The table below gives the mean nearest-neighbour distance and effective electron mass of 13 crystals that contain tellurium. All values were calculated with r2SCAN in VASP 6.6.1.

```
crystal,mean nearest-neighbour distance (Å),electron mass (mₑ)
AuIrTe2 (R-3m),2.60,0.3
TeO2 (P4_12_12),1.89,1.0
Pb4TeSe2S (P4/mmm),3.03,0.2
Ag2HgSiTe2SeO (Cm),2.24,0.2
MgZnTeSe (P3m1),2.58,0.1
Cd6Te5Se (P31m),2.77,0.1
Ag2HgSiTeSe2O (Cm),2.21,0.2
Mg3Hg3Te5Se (P3m1),2.77,0.1
CaTeO4 (I4_1/a),1.93,0.5
KTeCN (Pbcm),1.83,0.8
Ca2GaCuTe4 (I-42m),2.75,0.2
Na2TeO3 (P-3),2.05,1.1
NaGaTe2 (I-42d),2.75,0.3
```

In most cases, the crystals with a larger mean nearest-neighbour distance are those with a smaller effective electron mass. Compare Pb4TeSe2S with MgZnTeSe. The mean nearest-neighbour distance of Pb4TeSe2S is larger (3.03 Å against 2.58 Å), while its effective electron mass is larger (0.2 mₑ against 0.1 mₑ), contrary to the tendency. We also find the tendency broken for AuIrTe2 relative to Ag2HgSiTeSe2O. Even though the mean nearest-neighbour distance of AuIrTe2 is larger (2.60 Å, against 2.21 Å for Ag2HgSiTeSe2O), the computed effective electron mass of AuIrTe2, 0.3 mₑ, is larger than the 0.2 mₑ obtained for Ag2HgSiTeSe2O. Of the crystals in the table, Pb4TeSe2S has the largest mean nearest-neighbour distance (3.03 Å) and KTeCN the smallest (1.83 Å).